Formation energy, lattice parameter a and density of crystals of the Cu3Au type

Here we report the formation energy, lattice parameter a and density for 13 crystals of the Cu3Au type, all calculated with SevenNet-l3i5 using SevenNet.

\begin{tabular}{lrrr}
\hline
crystal & formation energy (eV/atom) & a (Å) & density (g/cm³) \\
\hline
La3Tl & -0.255 & 5.088 & 7.83 \\
Ti3Ag & 0.053 & 4.099 & 6.06 \\
Pt3Sn & -0.395 & 4.065 & 17.40 \\
NbIr3 & -0.577 & 3.932 & 18.30 \\
TaIr3 & -0.687 & 3.928 & 20.76 \\
VPt3 & -0.453 & 3.926 & 17.46 \\
CoPd3 & 0.041 & 3.873 & 10.81 \\
VIr3 & -0.456 & 3.840 & 18.41 \\
Al3Co & -0.265 & 3.786 & 4.28 \\
Cu3Pd & -0.111 & 3.716 & 9.61 \\
AlFe3 & -0.262 & 3.647 & 6.66 \\
TiCo3 & -0.307 & 3.602 & 7.98 \\
Ni3Ge & -0.284 & 3.567 & 9.10 \\
\hline
\end{tabular}

Al3Co shows the lowest density (4.28 g/cm³), while TaIr3 shows the highest (20.76 g/cm³). As a rule, though not without exceptions, the density is lower where the formation energy is higher.

Compare CoPd3 with Al3Co: CoPd3 has a higher formation energy (0.041 eV/atom against -0.265 eV/atom), and still its density is higher (10.81 g/cm³ against 4.28 g/cm³). The density follows no steady trend as one element moves down its group: VIr3 18.41 g/cm³, NbIr3 18.30 g/cm³, TaIr3 20.76 g/cm³.